Comparing outward shift of the neighbours and maximum shift of a host atom across point defects in crystals that contain silicon

The table lists the outward shift of the neighbours and maximum shift of a host atom of 8 point defects in crystals that contain silicon. We calculate all values with PBEsol in VASP 6.6.1.

| crystal | crystal structure | defect | mean outward shift of neighbours (Å) | max. shift of a host atom (Å) |
|---|---|---|---|---|
| Co4Si3Ge | R3 | Co vacancy (next to 6 Co, 1 Ge and 6 Si), cell of 31 atoms | -0.030 | 0.114 |
| SiO2 | P1 | O vacancy (site 5 of 8), cell of 23 atoms | -0.280 | 0.312 |
| NiSi3P4 | Fmm2 | Si-on-Ni antisite, +0.75% biaxial strain in the (110) plane, cell of 32 atoms | 0.121 | 0.176 |
| SiGe2SnO8 | Cmm2 | O vacancy (next to 2 Ge and 1 Sn), cell of 23 atoms | -0.096 | 0.336 |
| Si4Ge2SnC3 | R3m | Sn-on-Si antisite (site 3 of 4), cell of 30 atoms | 0.251 | 0.251 |
| HfSi3O8 | C2 | O vacancy (site 2 of 4), cell of 23 atoms | -0.347 | 0.590 |
| W3Mo2Si10 | C2/m | Mo vacancy, cell of 29 atoms | -0.057 | 0.088 |
| TaSiC2 | P6_3mc | C vacancy (3-fold site), cell of 31 atoms | -0.081 | 0.306 |

- Of all the crystals here, the O vacancy in HfSi3O8 shows the largest maximum shift of a host atom, at 0.590 Å, while the Mo vacancy in W3Mo2Si10 shows the smallest maximum shift of a host atom, at 0.088 Å.
- As a rule, the table shows a smaller maximum shift of a host atom for crystals whose outward shift of the neighbours is larger.
- The Sn-on-Si antisite in Si4Ge2SnC3 does not follow this trend. Its outward shift of the neighbours is larger than that of the Mo vacancy in W3Mo2Si10 (0.251 Å against -0.057 Å), but its maximum shift of a host atom is larger (0.251 Å against 0.088 Å).
- For the maximum shift of a host atom, we find a mean of 0.413 Å among the 3 crystals that contain oxygen and a mean of 0.187 Å among the others.